For 6 point defects in crystals that contain sulfur, the maximum shift of a host atom and gap between filled and empty levels were calculated with PBE, using CP2K. The values are given in the table below.

| crystal | crystal structure | defect | max. shift of a host atom (Å) | gap between filled and empty levels (eV) |
|---|---|---|---|---|
| ZnHg2SeS2 | P3m1 | Hg-on-Zn antisite, cell of 24 atoms | 0.19 | 0.00 |
| SnSeS | Imma | S vacancy, cell of 23 atoms | 0.40 | 0.00 |
| ZrSiS | P4/nmm | S-on-Si antisite, cell of 24 atoms | 0.08 | 0.00 |
| HfTiSn2S8 | C2/m | S vacancy (next to 2 Sn and 1 Ti), cell of 23 atoms | 0.42 | 0.00 |
| WS2 | – | S-on-W antisite, sheet, cell of 36 atoms | 0.11 | 0.53 |
| HfSeS | – | Se-on-S antisite (site 1 of 3), sheet, cell of 27 atoms | 0.02 | 0.83 |

The largest maximum shift of a host atom in the table is found for the S vacancy in HfTiSn2S8 (0.42 Å), the smallest for the Se-on-S antisite in HfSeS (0.02 Å). A larger maximum shift of a host atom tends to go with a smaller gap between filled and empty levels in this table. An exception is found in the S-on-W antisite in WS2 and the S-on-Si antisite in ZrSiS: the S-on-W antisite in WS2 has the larger maximum shift of a host atom of the two (0.11 Å against 0.08 Å), yet its gap between filled and empty levels is larger than that of the S-on-Si antisite in ZrSiS (0.53 eV against 0.00 eV).